Density of states near the Fermi level and work function of films that contain aluminium

Listed here are 12 films that contain aluminium with their density of states near the Fermi level and work function, as calculated with RPBE in GPAW. The structures used here had been relaxed beforehand with PBEsol, not with the method of the calculations themselves.

| crystal | crystal structure | film | DOS within 0.2 eV of the Fermi level (states/eV per atom) | work function (eV) |
|---|---|---|---|---|
| Al2CoRu(110) | P4/mmm | 8.2 Å | 0.93 | 4.6 |
| AlCo(110) | – | 8 Å, Al at the surface | 0.70 | 4.8 |
| Zr3AlSi2(110) | – | 10 Å, Al at the surface | 0.64 | 3.9 |
| AlCo2Ge(110) | – | 8 Å, Ge at the surface | 0.63 | 4.7 |
| AlNi(10-10) | R-3m | 6.2 Å | 0.61 | 4.2 |
| Al2NiRu(110) | P4/mmm | 8.4 Å | 0.54 | 4.7 |
| Al2Pt(111) | antifluorite | 17.0 Å | 0.41 | 4.0 |
| GaAlP2(001) | Pmmn | 21.6 Å | 0.38 | 4.8 |
| Al2Cu(001) | Immm | 4.1 Å | 0.37 | 4.3 |
| AlCuAg(11-20) | P3m1 | 7.0 Å | 0.27 | 4.0 |
| Al2In3N5(110) | – | 8 Å, Al at the surface | 0.25 | 4.8 |
| NaAlSi(100) | P4/nmm | 12.3 Å | 0.08 | 3.3 |

I find the highest density of states near the Fermi level for Al2CoRu(110) and the lowest for NaAlSi(100), at 0.93 states/eV per atom and 0.08 states/eV per atom respectively. In this table the density of states near the Fermi level and the work function show no clear relation. Taking only the 3 crystals that contain cobalt, I get a mean density of states near the Fermi level of 0.75 states/eV per atom. For the rest the mean is 0.39 states/eV per atom.